For this table we took 9 crystals of two elements and ran PBE calculations in VASP to get their densities. We did not compute the mean atomic mass. We just read it off the chemical formula.

```
crystal,structure,density (g/cm³),mean atomic mass (u)
Sc5Al,P-62m,3.1,42
Zn6O,P-31c,6.7,58
Mn2Sn,R-3m,7.0,76
Sc3Te2,P-6m2,5.1,78
InSb,P6_3/mmc,5.6,118
TlBr,CsCl type,7.1,142
Bi3O,Cu3Au type,10.5,161
AuBi,rock salt,12.8,203
Tl2Pb,antifluorite,9.4,205
```

The highest density in the table belonged to AuBi (12.8 g/cm³), and the lowest density belonged to Sc5Al (3.1 g/cm³). As a tendency rather than a strict rule, the crystals with the higher mean atomic masses also had the higher densities. Take Sc3Te2 and Zn6O. Sc3Te2 had a higher mean atomic mass (78 u vs. 58 u) but a lower density (5.1 g/cm³ vs. 6.7 g/cm³), which went against the trend. Although Sc3Te2 had the heavier atoms, it was the less dense of the two. Its volume per atom was 25.52 Å³, while that of Zn6O was 14.42 Å³, and that accounted for the difference. Volumes from PBE are usually a bit larger than measured ones, and the densities correspondingly a bit too low.